### Mean nearest-neighbour distance and surface energy across a set of films with (11-20) faces that contain tellurium

Here we look at 12 films with (11-20) faces that contain tellurium. For each one, the mean nearest-neighbour distance and surface energy were computed with PET-OMat-S, using UPET, and the results are collected in the table.

| crystal | crystal structure | film | mean nearest-neighbour distance (Å) | surface energy (J/m²) |
|---|---|---|---|---|
| Hg5Te2S3(11-20) | R3m | 4.4 Å | 2.548 | 0.04 |
| CdTe(11-20) | wurtzite | 13.8 Å | 2.826 | 0.16 |
| Zn2TeS(11-20) | R3m | 8.1 Å | 2.394 | 0.17 |
| MnFeTe2(11-20) | P-3m1 | 4.1 Å | 2.628 | 0.19 |
| ZnCdTe2(11-20) | R3m | 6.8 Å | 2.687 | 0.21 |
| GeTe(11-20) | R3m | 12.7 Å | 2.799 | 0.25 |
| MgZnTe2(11-20) | R3m | 6.6 Å | 2.672 | 0.28 |
| Mg3TeSeS(11-20) | P3m1 | 10.6 Å | 2.528 | 0.34 |
| CrAgTe2(11-20) | P-3m1 | 8.3 Å | 2.702 | 0.36 |
| Pb5TeSeS3(11-20) | R3m | 6.4 Å | 2.746 | 0.41 |
| Sn2TeSe(11-20) | R-3m | 6.5 Å | 2.936 | 0.41 |
| PtTeSe(11-20) | P3m1 | 7.9 Å | 2.547 | 0.79 |

It is worth checking whether surface energy and mean nearest-neighbour distance are related. In this table they show no clear connection. The highest surface energy belongs to PtTeSe(11-20) (0.79 J/m²), the lowest to Hg5Te2S3(11-20) (0.04 J/m²). The 4 crystals that contain selenium have a mean surface energy of 0.49 J/m². For the others the mean is 0.21 J/m².